The values in the table are not measured but calculated: longitudinal speed of sound, transverse speed of sound and shear modulus for 13 crystals of space group Pmmm, obtained with SevenNet-l3i5 in SevenNet. Whether all of these crystals can be made is not something such calculations reveal. Some have only been studied on paper.

<table>
<tr><th>crystal</th><th>longitudinal speed of sound (km/s)</th><th>transverse speed of sound (km/s)</th><th>shear modulus (GPa)</th></tr>
<tr><td>Cd3CS</td><td>3.4</td><td>1.36</td><td>11.0</td></tr>
<tr><td>Na3InO2</td><td>4.1</td><td>2.43</td><td>20.1</td></tr>
<tr><td>HfRu2W</td><td>4.0</td><td>1.21</td><td>21.1</td></tr>
<tr><td>Ti2CoCu2Pt2Ru</td><td>4.8</td><td>2.14</td><td>53.0</td></tr>
<tr><td>MnCoNiPd</td><td>5.0</td><td>2.67</td><td>64.8</td></tr>
<tr><td>Mn3Ni7PdPt</td><td>5.2</td><td>2.61</td><td>68.2</td></tr>
<tr><td>SiGePb2O8</td><td>5.7</td><td>3.10</td><td>73.7</td></tr>
<tr><td>Al8Co3Ir5</td><td>5.4</td><td>2.69</td><td>78.9</td></tr>
<tr><td>HfTi2WO8</td><td>6.7</td><td>3.44</td><td>82.0</td></tr>
<tr><td>Zr3NbO8</td><td>7.8</td><td>3.68</td><td>82.3</td></tr>
<tr><td>FeCoNi2</td><td>5.9</td><td>3.09</td><td>83.6</td></tr>
<tr><td>FeCoPd2</td><td>5.5</td><td>2.95</td><td>88.2</td></tr>
<tr><td>SiGeSn2O8</td><td>7.7</td><td>4.29</td><td>111.3</td></tr>
</table>

As a rule, the longitudinal speed of sound and the transverse speed of sound rise together here, although the rule need not hold for every pair. A case that runs against it is HfRu2W, whose longitudinal speed of sound of 4.0 km/s exceeds the 3.4 km/s of Cd3CS, while its transverse speed of sound of 1.21 km/s is lower than the value for Cd3CS, 1.36 km/s. Averaged over the 5 crystals that contain oxygen, the transverse speed of sound is 3.39 km/s, against 2.34 km/s for the remaining crystals. Of the crystals in the table, SiGeSn2O8 has the highest transverse speed of sound, 4.29 km/s, and HfRu2W the lowest, 1.21 km/s.